# Table of effective electron mass and effective hole mass for crystals of space group R3m

I calculated the effective electron mass and effective hole mass of 15 crystals of space group R3m with PBE, using VASP 6.6.1, and the values are collected in the table below. The column with the mean atomic mass is taken from the formula, not from the calculations.

| crystal | electron mass (mₑ) | hole mass (mₑ) | mean atomic mass (u) |
|---|---|---|---|
| KLiNb2O6 | 2.33 | 2.200 | 32.78 |
| NaCrSeS | 0.44 | 2.645 | 46.50 |
| CsLiBrCl | 0.41 | 1.478 | 63.80 |
| Al4InP5 | 0.35 | 0.370 | 37.76 |
| Al7As3P4 | 0.33 | 0.306 | 38.40 |
| Y2Sc4InN7 | 0.32 | 0.649 | 40.75 |
| Ge4TeSe3 | 0.32 | 0.274 | 81.88 |
| ZnS | 0.17 | 0.392 | 48.72 |
| ZnAlInS4 | 0.16 | 0.991 | 47.92 |
| SiSn | 0.12 | 0.067 | 73.40 |
| Zn2Cd3SeS4 | 0.11 | 0.358 | 67.52 |
| ZnSnTeSe | 0.11 | 0.483 | 97.67 |
| Al6GaAs7 | 0.10 | 0.214 | 54.00 |
| Zn5Te2Se2S | 0.08 | 0.199 | 77.21 |
| Ga5As4P | 0.03 | 0.067 | 67.93 |

As far as I can see, effective electron mass and effective hole mass tend to rise together here. Ge4TeSe3 and ZnSnTeSe don't fit the trend. Although Ge4TeSe3 has the larger effective electron mass (0.32 mₑ versus 0.11 mₑ), its effective hole mass is smaller: 0.274 mₑ against 0.483 mₑ. I see this again for Al4InP5 against ZnAlInS4. The values of 0.35 mₑ and 0.16 mₑ make Al4InP5 the one with the larger effective electron mass, whereas its effective hole mass, at 0.370 mₑ, is smaller than the value for ZnAlInS4, 0.991 mₑ.